The table lists the formation energy, volume per atom and density of states near the Fermi level of 11 crystals that contain gallium, calculated with PBEsol in VASP 6.6.1.

| crystal | structure | formation energy (eV/atom) | volume per atom (Å³) | DOS within 0.2 eV of the Fermi level (states/eV per atom) |
|---|---|---|---|---|
| GaIn3Te4 | Pmmm | −0.26 | 28.1 | 0.444 |
| Sc2Ga | P6_3/mmc | −0.52 | 19.7 | 1.393 |
| YGaSn | P-62m | −0.60 | 22.6 | 0.400 |
| Zn3GaN | Pm-3m | 0.34 | 14.1 | 0.489 |
| Sc2GaAuGe2 | Pmm2 | −0.61 | 17.6 | 0.456 |
| TaGaSi | P3_212 | −0.35 | 15.2 | 0.390 |
| AlGa3Sb2As2 | P3m1 | −0.17 | 25.8 | 0.032 |
| MgZnGa | I-4m2 | 0.19 | 20.7 | 0.463 |
| GaGeSbS4 | I-4m2 | −0.27 | 20.7 | 0.134 |
| YGaSi | P-62m | −0.54 | 19.1 | 0.267 |
| MgGaCu2 | I-4m2 | −0.09 | 13.9 | 0.308 |

Sc2Ga has the highest density of states near the Fermi level in the table (1.393 states/eV per atom), and AlGa3Sb2As2 the lowest density of states near the Fermi level (0.032 states/eV per atom). The volume per atom shows no systematic dependence on the density of states near the Fermi level among these crystals.